Calculated transverse speed of sound, formation energy and minimum optical phonon frequency for crystals of space group P3m1

We take 16 crystals of space group P3m1 and compare their transverse speed of sound, formation energy and minimum optical phonon frequency, calculated with PET-OMat-S using UPET.

| crystal | transverse speed of sound (km/s) | formation energy (eV/atom) | min. optical phonon at Γ (cm⁻¹) |
|---|---|---|---|
| TiNbC | 3.1 | -0.57 | 201.60 |
| VMoC | 3.9 | -0.35 | 199.17 |
| TiMoC | 3.6 | -0.51 | 191.61 |
| TiTaMo | 2.2 | -0.09 | 159.90 |
| TiTaVC3 | 4.6 | -0.68 | 134.48 |
| InBPN | 3.4 | -0.16 | 126.16 |
| VMoAs2 | 3.5 | -0.32 | 101.05 |
| YScGaN3 | 3.1 | -1.19 | 76.55 |
| Ti3Al2Mo3C4 | 4.4 | -0.51 | 65.18 |
| NiPd | 2.5 | 0.05 | 56.12 |
| Ta3VC2 | 2.8 | -0.57 | 55.58 |
| CdAg2Au | 1.4 | -0.05 | 41.64 |
| GaIn5P6 | 2.7 | -0.24 | 35.33 |
| AlAuTe2 | 1.2 | -0.22 | 31.67 |
| Hg3SeS2 | 1.5 | -0.14 | 22.52 |
| Cd2Hg2Te3Se | 1.4 | -0.31 | 20.20 |

A higher transverse speed of sound usually comes with a higher minimum optical phonon frequency here, with some exceptions. Take Ti3Al2Mo3C4 and TiNbC: the transverse speed of sound is higher for Ti3Al2Mo3C4 (4.4 km/s against 3.1 km/s), but the minimum optical phonon frequency is lower (65.18 cm⁻¹ against 201.60 cm⁻¹).

YScGaN3 and TiTaMo break the trend too: YScGaN3 has the higher transverse speed of sound, 3.1 km/s against 2.2 km/s, yet its minimum optical phonon frequency is lower, 76.55 cm⁻¹ against 159.90 cm⁻¹. TiTaVC3 has the highest transverse speed of sound in the table, 4.6 km/s, while AlAuTe2 has the lowest, 1.2 km/s.